### Calculated density and volume per atom of crystals of space group P4/mmm

Values: density and volume per atom of 15 crystals of space group P4/mmm, obtained from PBEsol calculations run in VASP 6.6.1. The mean atomic mass is not a calculated result but follows from the formula.

```json
[
  {"crystal": "K", "mean atomic mass (u)": 39.10, "density (g/cm³)": 0.8, "volume per atom (Å³)": 81.01},
  {"crystal": "Na", "mean atomic mass (u)": 22.99, "density (g/cm³)": 1.0, "volume per atom (Å³)": 38.31},
  {"crystal": "SbAsSe4", "mean atomic mass (u)": 85.43, "density (g/cm³)": 4.6, "volume per atom (Å³)": 30.51},
  {"crystal": "AuSbBr4", "mean atomic mass (u)": 106.39, "density (g/cm³)": 6.5, "volume per atom (Å³)": 27.39},
  {"crystal": "LaTlS2", "mean atomic mass (u)": 101.85, "density (g/cm³)": 6.6, "volume per atom (Å³)": 25.75},
  {"crystal": "SrHfBr6", "mean atomic mass (u)": 93.19, "density (g/cm³)": 6.1, "volume per atom (Å³)": 25.53},
  {"crystal": "CdPbCl4", "mean atomic mass (u)": 76.90, "density (g/cm³)": 5.1, "volume per atom (Å³)": 25.04},
  {"crystal": "BaPd2As2", "mean atomic mass (u)": 100.00, "density (g/cm³)": 7.8, "volume per atom (Å³)": 21.18},
  {"crystal": "Sc3Al", "mean atomic mass (u)": 40.46, "density (g/cm³)": 3.2, "volume per atom (Å³)": 20.93},
  {"crystal": "ZrTi", "mean atomic mass (u)": 69.55, "density (g/cm³)": 5.9, "volume per atom (Å³)": 19.46},
  {"crystal": "BaCaF4", "mean atomic mass (u)": 42.23, "density (g/cm³)": 4.3, "volume per atom (Å³)": 16.37},
  {"crystal": "Ti4CuAg", "mean atomic mass (u)": 60.48, "density (g/cm³)": 6.4, "volume per atom (Å³)": 15.71},
  {"crystal": "TiPd", "mean atomic mass (u)": 77.14, "density (g/cm³)": 8.6, "volume per atom (Å³)": 14.94},
  {"crystal": "AlRu", "mean atomic mass (u)": 64.03, "density (g/cm³)": 7.9, "volume per atom (Å³)": 13.39},
  {"crystal": "GaAl3N4", "mean atomic mass (u)": 25.84, "density (g/cm³)": 5.0, "volume per atom (Å³)": 8.57}
]
```

- Crystals with a higher mean atomic mass mostly have a higher density as well.
- The trend fails for SbAsSe4 against Ti4CuAg. With the higher mean atomic mass (85.43 u against 60.48 u), SbAsSe4 has the lower density (4.6 g/cm³ against 6.4 g/cm³).
- The lower density of SbAsSe4 comes from its larger volume per atom, 30.51 Å³ against 15.71 Å³ for Ti4CuAg. This outweighs its heavier atoms.
- At the extremes of density stand TiPd with 8.6 g/cm³ and K with 0.8 g/cm³.